The table below lists the maximum atomic spin moment and outward shift of the neighbours of 7 point defects in crystals that contain selenium, all calculated at the PBEsol level with the unnamed plane-wave code.

| crystal | crystal structure | defect | max. spin moment of an atom (μB) | mean outward shift of neighbours (Å) |
|---|---|---|---|---|
| WMoSe4 | – | W vacancy, sheet, cell of 35 atoms | 0.2 | -0.1 |
| NaCrSe2 | R-3m | Cr vacancy, cell of 27 atoms | 2.6 | 0.2 |
| GaMo4Se4S4 | Cm | S vacancy (site 3 of 3), cell of 25 atoms | 0.1 | -0.1 |
| ZrVSe4 | Pc | Se vacancy (site 4 of 4), cell of 23 atoms | 1.5 | 0.2 |
| Be4CdSe2S3 | R3m | Be-on-S antisite (site 1 of 3), cell of 40 atoms | 0.3 | 0.0 |
| MnCdSeS | R3m | Se vacancy, cell of 31 atoms | 4.1 | -0.2 |
| Na2H6SeSO10 | P1 | Na vacancy (site 1 of 2), cell of 39 atoms | 0.1 | 0.1 |

If one separates the 4 crystals that contain sulfur from the others, the mean outward shift of the neighbours is -0.1 Å in the first group and 0.1 Å in the second. The maximum atomic spin moment does not appear to follow the outward shift of the neighbours in any consistent way here.